I ran PBEsol calculations in VASP for 11 crystals of space group Fmm2 that contain germanium, and the table gives the resulting mean nearest-neighbour distance and density. Unlike the other columns, the mean atomic mass is taken from the formula rather than from any calculation.

| crystal | mean atomic mass (u) | mean nearest-neighbour distance (Å) | density (g/cm³) |
|---|---|---|---|
| NbW2Si4Ge2 | 79.8 | 2.64 | 9.32 |
| ZnAu2GeSe2S2 | 94.3 | 2.36 | 6.99 |
| TaNbW6Si6Ge2 | 105.7 | 2.61 | 11.72 |
| Ta10SiGe5 | 137.5 | 2.60 | 14.12 |
| Ti2V2Si3Ge | 44.3 | 2.58 | 5.27 |
| Si2Ge3Sn3 | 78.8 | 2.50 | 5.00 |
| Si3Ge2C3 | 33.2 | 1.99 | 4.19 |
| SiGeSn2 | 84.5 | 2.61 | 6.38 |
| ZnAg2GeSe2S2 | 72.0 | 2.36 | 5.31 |
| ZnCu2GeSe2S2 | 60.9 | 2.30 | 5.11 |
| Cu2HgGeTe2S2 | 90.0 | 2.40 | 6.33 |

On the whole, the mean nearest-neighbour distance follows the density: where the density is higher, the mean nearest-neighbour distance is usually larger too. Compare ZnAu2GeSe2S2 with Ti2V2Si3Ge. The density is 6.99 g/cm³ for ZnAu2GeSe2S2 and 5.27 g/cm³ for Ti2V2Si3Ge, so it is higher for ZnAu2GeSe2S2, yet the mean nearest-neighbour distance of ZnAu2GeSe2S2, 2.36 Å, is smaller than the 2.58 Å of Ti2V2Si3Ge. These results say nothing about whether all the crystals can be made, and a number of them are purely hypothetical.